Table of density, elastic constant C11, band gap and volume per atom for crystals that contain oxygen

The table below lists the density, elastic constant C11, band gap and volume per atom of 16 crystals that contain oxygen, calculated with N12 in VASP.

\begin{tabular}{lrrrr}
\hline
crystal & density (g/cm³) & C11 (GPa) & band gap (eV) & volume per atom (Å³) \\
\hline
MgSiO3 (R3c) & 4.1 & 495.9 & 6.024 & 8.18 \\
BeO (rock salt) & 3.6 & 368.6 & 8.774 & 5.81 \\
MgTiO3 (R3c) & 4.0 & 324.2 & 3.398 & 9.98 \\
BaTiO3 (cubic perovskite) & 6.2 & 310.7 & 1.750 & 12.47 \\
BaSiO3 (cubic perovskite) & 6.7 & 288.8 & 2.057 & 10.62 \\
Mg2ZnCdO4 (R-3m) & 5.9 & 278.3 & 2.049 & 10.15 \\
BaSrTi2O6 (R3m) & 5.6 & 270.1 & 2.240 & 12.26 \\
BaGeO3 (cubic perovskite) & 7.2 & 260.3 & 0.000 & 11.85 \\
BaTiO3 (R3m) & 6.1 & 249.5 & 2.444 & 12.76 \\
Rb2KTaNb2O9 (P3m1) & 6.1 & 217.9 & 2.585 & 13.11 \\
Rb2KNb3O9 (P3m1) & 5.3 & 202.3 & 2.685 & 13.24 \\
LuAuO2 (P6\_3/mmc) & 10.8 & 189.0 & 2.552 & 15.53 \\
SrO (rock salt) & 5.1 & 176.7 & 3.370 & 16.84 \\
PbO (rock salt) & 10.6 & 166.9 & 0.000 & 17.53 \\
BaO (rock salt) & 6.1 & 124.9 & 2.154 & 20.80 \\
K2O (rutile) & 2.0 & 23.2 & 0.742 & 25.58 \\
\hline
\end{tabular}

Of all entries, MgSiO3 has the highest elastic constant C11, at 495.9 GPa, while K2O has the lowest elastic constant C11, at 23.2 GPa. Elastic constant C11 and volume per atom run roughly against each other: the crystals with a higher elastic constant C11 mostly have a smaller volume per atom. Exceptions exist, such as BaTiO3 (cubic perovskite) compared with Mg2ZnCdO4. The elastic constant C11 of BaTiO3 (cubic perovskite) (310.7 GPa) is higher than that of Mg2ZnCdO4 (278.3 GPa), but its volume per atom (12.47 Å³) is larger than 10.15 Å³. The 3 crystals that contain magnesium have a mean elastic constant C11 of 366.1 GPa. For the remaining crystals it is 219.1 GPa.